Calculated ionisation energy and band gap of films that contain indium

Calculations with GPAW 26.7.0 at the HSE06@PBE level have now been completed for 9 films that contain indium, and the table gives their ionisation energy and band gap. These results rest on structures relaxed earlier with PBEsol.

```
crystal	crystal structure	film	ionisation energy (eV)	band gap (eV)
AlInO3(10-10)	P6_3/mmc	11.3 Å	6.82	2.9
In2S3(0001)	R-3c	8.8 Å	7.47	2.7
AlIn2P3(010)	Cc	18.2 Å	5.79	1.8
In2CdSe4(101)	I-42m	10.4 Å	6.27	1.8
Al2GaInS6(010)	Cm	7.4 Å	6.13	1.7
GaIn2P3(100)	I-4m2	10.1 Å	5.55	1.6
Ga2InN3(10-10)	–	8 Å, In at the surface	5.55	1.3
Ta3In3Se4O8(001)	–	8 Å, Se at the surface	6.31	1.2
AlIn2Sb3(11-20)	P3m1	6.8 Å	4.98	0.6
```

Where the ionisation energy is higher, the band gap is usually larger too. The trend does not hold for Ta3In3Se4O8(001) and AlIn2P3(010). Although Ta3In3Se4O8(001) has the higher ionisation energy (6.31 eV against 5.79 eV), its band gap is smaller: 1.2 eV against 1.8 eV.